Calculations with PBEsol in the unnamed plane-wave code gave density and shortest interatomic distance for 17 crystals of space group Pnnm. The table collects the results. The mean atomic mass is taken from the formula, not from the calculations.

```
crystal,mean atomic mass (u),density (g/cm³),shortest distance (Å)
CaCl2,36.99,2.2,2.72
OsSb2,144.58,11.3,2.62
RuSb2,114.86,9.1,2.62
CoTe2,104.71,8.3,2.54
FeSb2,99.79,8.6,2.53
InS,73.44,5.3,2.52
FeAs2,68.56,7.8,2.33
RuP2,54.34,6.3,2.24
FeP2,39.26,5.3,2.21
FeS2,39.99,5.1,2.19
W2C,126.56,17.1,2.10
NiS2,40.94,4.7,2.10
Co2C,43.29,8.2,1.88
Co2N,43.96,8.3,1.85
FeB4,19.82,4.7,1.70
MgB2C2,13.99,2.5,1.57
AlHO2,15.00,3.6,1.21
```

- The table shows a tendency. As the mean atomic mass grows, the density mostly grows as well.
- One exception is InS. Its mean atomic mass of 73.44 u exceeds the 43.29 u of Co2C. Its density, 5.3 g/cm³, is nevertheless lower than the 8.2 g/cm³ of Co2C.
- InS has heavier atoms than Co2C. Its density is nevertheless lower. The extra room per atom accounts for this, with 23.09 Å³ for InS and 8.78 Å³ for Co2C. Mass per atom divided by volume per atom gives the density.
- The comparison of CaCl2 with AlHO2 gives one more exception. The mean atomic mass is 36.99 u for CaCl2 and 15.00 u for AlHO2, so CaCl2 has the higher value. The density is 2.2 g/cm³ for CaCl2 and 3.6 g/cm³ for AlHO2, which makes it lower for CaCl2.
- CaCl2 has the heavier atoms of the two. It is still the less dense one. Its atoms take up more room, at 27.35 Å³ per atom against 6.93 Å³ for AlHO2. Density is the mean atomic mass divided by the volume per atom, so this explains the difference.
- Averaged over the 3 crystals that contain antimony, the density is 9.7 g/cm³. Averaged over the others, it is 6.4 g/cm³.
- Of the crystals in the table, W2C has the highest density, at 17.1 g/cm³. The lowest density belongs to CaCl2, at 2.2 g/cm³.
- The series FeP2 5.3 g/cm³, FeAs2 7.8 g/cm³, FeSb2 8.6 g/cm³ differs in one element only, taken from one group. Each step down raises the density.